### Crystals of space group Cmmm compared by volume per atom and Young's modulus

This table holds volume per atom and Young's modulus for 10 crystals of space group Cmmm. The values come from PET-OMat-S calculations run in UPET.

```
crystal      volume per atom (Å³)  Young's modulus (GPa)
NbGaO4                     11.433                    235
AlFeCo2                    11.598                    252
ZrHf3N4                    11.773                    342
CoNi2Pt                    12.229                    249
Fe3Co2Pt                   12.440                    135
Al8Ni5Cu2Ru                12.502                    171
NbBiO4                     14.654                    160
TiNbMo2                    16.457                    116
NiAg7                      16.884                     69
Y2MgNiCu                   20.981                     68
```

The volume per atom and the Young's modulus tend to move in opposite directions: a larger volume per atom usually comes with a lower Young's modulus. An exception appears with ZrHf3N4 (volume per atom 11.773 Å³, Young's modulus 342 GPa) and NbGaO4 (volume per atom 11.433 Å³, Young's modulus 235 GPa): the crystal with the larger volume per atom, ZrHf3N4, has the higher Young's modulus.